**Calculated electron affinity and band gap of films that contain selenium**

This table contains 7 films that contain selenium. Their electron affinity and band gap were computed with PBE+D3 in CP2K 2026.2. The geometries were taken from an earlier relaxation with PBEsol.

\begin{tabular}{lrrrr}
\hline
crystal & crystal structure & film & electron affinity (eV) & band gap (eV) \\
\hline
Mg2Zn2Se3O(11-20) & – & 8 Å, O at the surface & 3.7 & 1.7 \\
Zn2Cd2TeSe3(010) & Cm & 6.3 Å & 3.7 & 1.9 \\
CdHgTeSe(11-20) & R3m & 6.7 Å & 4.0 & 1.1 \\
Li2Ga2Se3S(010) & Cm & 3.9 Å & 3.6 & 2.8 \\
Cd2TeSe(11-20) & R3m & 8.9 Å & 4.0 & 1.4 \\
Hg2SeS(11-20) & P3m1 & 6.4 Å & 4.4 & 1.3 \\
Zn2SeS(11-20) & P3m1 & 7.8 Å & 3.5 & 2.5 \\
\hline
\end{tabular}

Crystals with a larger band gap tend to have a smaller electron affinity. One departure is seen for Li2Ga2Se3S(010), whose band gap of 2.8 eV is larger than the 2.5 eV of Zn2SeS(11-20), while its electron affinity of 3.6 eV is larger than the 3.5 eV of Zn2SeS(11-20). Averaged over the 3 crystals that contain sulfur, the band gap is 2.2 eV, compared with 1.5 eV for the rest of the table.